# Band gap and density for a set of crystals that contain selenium

Given: the band gap and density of 15 crystals that contain selenium, as calculated with optB88-vdW in SIESTA 5.4.2. Unlike the other columns, the mean atomic mass comes from the formula, not from the calculations.

```
crystal      structure  band gap (eV)  density (g/cm³)  mean atomic mass (u)
ZnBeTeSe          P3m1            1.5            5.033                 70.24
W2Se3S          Pmn2_1            1.0            8.465                106.11
CdSe          P4_2/mnm            0.6            5.094                 95.69
Cd6Se5S             Cm            0.5            5.199                 91.78
Zn4TeSe3           R3m            0.4            5.259                 78.25
Cd5TeSe2S2       I-4m2            0.4            5.163                 91.17
Cd4TeSe2S         Pmm2            0.4            5.274                 95.91
Bi2Te2Se          P2/m            0.4            7.404                150.43
Cu2HgSnSe3S         Cm            0.0            5.901                 89.42
Ga2SeSO          P-6m2            0.0            5.042                 53.30
W3Te2Se4          P3m1            0.0            8.899                124.73
ZnSe         rock salt            0.0            6.027                 72.18
TaPtSe4          P-3m1            0.0            8.282                115.32
Ga2Tl2Se3S        P3m1            0.0            5.961                102.15
WSnSe2S2          P2/m            0.0            6.306                 87.44
```

Of these, W3Te2Se4 has the highest density (8.899 g/cm³) and ZnBeTeSe the lowest density (5.033 g/cm³). Crystals with a higher density mostly have a higher mean atomic mass. Compare ZnSe and CdSe: ZnSe has the higher density (6.027 g/cm³, 5.094 g/cm³), but the lower mean atomic mass (72.18 u, 95.69 u). Although CdSe has heavier atoms than ZnSe, its volume per atom is 31.2 Å³ against 19.9 Å³. As density is mean atomic mass over volume per atom, this makes CdSe the less dense.